Calculated values of longitudinal speed of sound and minimum direct gap for 13 crystals that contain aluminium follow. All runs used PBEsol in VASP. Whether every crystal listed can be made is not settled by these calculations. Some are known only on paper.

| crystal | structure | longitudinal speed of sound (km/s) | minimum direct gap (eV) |
|---|---|---|---|
| MgAl2O4 | spinel | 9.5 | 5.23 |
| SrLaTiAlO6 | F-43m | 7.8 | 2.86 |
| AlN | NiAs type | 11.2 | 5.08 |
| Lu2ScAlO6 | C2/m | 6.0 | 3.81 |
| Al5Sb3As2 | Imm2 | 5.0 | 0.88 |
| Al3Sb2As | P3m1 | 4.9 | 0.39 |
| Al2SbAs | C222 | 5.1 | 1.05 |
| AlBSbP | P3m1 | 6.4 | 1.12 |
| Al3Ga2As3P2 | Imm2 | 5.9 | 1.28 |
| AlGaCu2Se4 | I-4 | 4.6 | 0.52 |
| Al3InSb3As | R3m | 4.5 | 0.69 |
| RbHf2AlO6 | P4/mmm | 6.4 | 2.52 |
| Al4SbAs3 | R3m | 5.4 | 0.67 |

The highest longitudinal speed of sound belongs to AlN, the lowest to Al3InSb3As. Crystals with a larger minimum direct gap mostly have a higher longitudinal speed of sound. Al5Sb3As2 runs against this: its minimum direct gap is larger than that of Al4SbAs3 (0.88 eV against 0.67 eV), but its longitudinal speed of sound is lower (5.0 km/s against 5.4 km/s). Likewise, Al3InSb3As has a larger minimum direct gap than Al3Sb2As (0.69 eV against 0.39 eV), while its longitudinal speed of sound is lower: 4.5 km/s against 4.9 km/s. The 6 crystals that contain arsenic have a mean longitudinal speed of sound of 5.1 km/s, the others one of 7.4 km/s.